Listed below are the effective hole mass, mean nearest-neighbour distance and band gap of 9 crystals of space group P31m. All values were calculated at the PBE level, with GPAW used throughout.

| crystal | hole mass (mₑ) | mean nearest-neighbour distance (Å) | band gap (eV) |
|---|---|---|---|
| Si5GeC6 | 0.7 | 1.9046 | 2.38 |
| Si5SnC6 | 0.6 | 1.9184 | 2.46 |
| Mg5ZnO6 | 1.1 | 1.9914 | 2.95 |
| MgZn5O6 | 0.6 | 1.9950 | 1.14 |
| Lu2Y3AlO9 | 1.1 | 2.0724 | 4.30 |
| Al6As5P | 0.3 | 2.4441 | 1.76 |
| Mg3Cd3Te2SeS3 | 0.5 | 2.5574 | 1.02 |
| Cd6TeSe2S3 | 0.2 | 2.6085 | 0.52 |
| Cd6Te2SeS3 | 0.2 | 2.6239 | 0.31 |

Where the mean nearest-neighbour distance is larger, the effective hole mass is mostly smaller. Not every pair fits. For Lu2Y3AlO9 the mean nearest-neighbour distance is 2.0724 Å and the effective hole mass is 1.1 mₑ. For Si5SnC6 they are 1.9184 Å and 0.6 mₑ. The effective hole mass of Lu2Y3AlO9 is larger, although its mean nearest-neighbour distance is larger. As a rule, smaller band gaps are calculated with PBE than are measured.